## Computed band gap, effective electron mass and lattice parameter a across crystals of space group I-42d

For 6 crystals of space group I-42d we calculated the band gap, effective electron mass and lattice parameter a with rSCAN in VASP, and the results are in the table below.

```json
[
  {"crystal": "LiInTe2", "band gap (eV)": 1.87, "electron mass (mₑ)": 0.2, "a (Å)": 6.4944},
  {"crystal": "LiAlTe2", "band gap (eV)": 2.72, "electron mass (mₑ)": 0.4, "a (Å)": 6.3877},
  {"crystal": "MgPbP2", "band gap (eV)": 0.74, "electron mass (mₑ)": 0.1, "a (Å)": 5.9586},
  {"crystal": "LiGaSe2", "band gap (eV)": 2.65, "electron mass (mₑ)": 0.3, "a (Å)": 5.8606},
  {"crystal": "MgSiP2", "band gap (eV)": 1.61, "electron mass (mₑ)": 0.3, "a (Å)": 5.7098},
  {"crystal": "SiO2", "band gap (eV)": 6.55, "electron mass (mₑ)": 0.5, "a (Å)": 4.9429}
]
```

On the whole, the effective electron mass and the band gap go up together: a larger effective electron mass tends to come with a larger band gap. MgSiP2 and LiInTe2 do not follow this. The effective electron mass of MgSiP2 is larger (0.3 mₑ versus 0.2 mₑ), but its band gap of 1.61 eV is smaller than the 1.87 eV of LiInTe2.